Runs in VASP 6.6.1 with SCAN gave the density of states near the Fermi level and Debye temperature of the 6 crystals of the CsCl type listed in the table.

| crystal | DOS within 0.2 eV of the Fermi level (states/eV per atom) | elastic Debye temperature (K) |
|---|---|---|
| CaPd | 0.34 | 213 |
| HfRu | 0.18 | 369 |
| MgAg | 0.27 | 314 |
| AlPd | 0.30 | 399 |
| ScAg | 0.65 | 298 |
| ZrRu | 0.24 | 410 |

Of the crystals in the table, ZrRu had the highest Debye temperature (410 K) and CaPd the lowest Debye temperature (213 K). The table showed a tendency for the Debye temperature to be lower in crystals whose density of states near the Fermi level was higher. Against this tendency, the Debye temperature of AlPd (399 K) was higher than that of HfRu (369 K), even though AlPd had the higher density of states near the Fermi level (0.30 states/eV per atom against 0.18 states/eV per atom).